Crystals that contain aluminium compared by Debye temperature, shear modulus and density

This table covers 7 crystals that contain aluminium. Their Debye temperature, shear modulus and density were calculated in UPET 0.3.1 at the PET-OMAD-S level.

```
crystal             elastic Debye temperature (K)  shear modulus (GPa)  density (g/cm³)
Li2Al2Te3Se (C2)                           200.87                   13             3.97
AlIn6As7 (I-4m2)                           243.49                   26             5.36
Al2In2SbAs3 (Amm2)                         260.90                   27             4.86
AlIn2AsP2 (I-4m2)                          300.41                   31             4.45
Al3Ga3As5N (P31m)                          364.09                   42             4.67
Al3As2P (Cm)                               400.04                   38             3.29
Y2Sc6AlInN10 (P1)                          710.02                  124             5.18
```

In this set, the shear modulus is highest for Y2Sc6AlInN10 (124 GPa) and lowest for Li2Al2Te3Se (13 GPa). Broadly, a higher shear modulus goes with a higher Debye temperature in this set. Al3Ga3As5N runs against this trend: its shear modulus is higher than that of Al3As2P (42 GPa against 38 GPa), yet its Debye temperature, at 364.09 K, is lower than the 400.04 K of Al3As2P.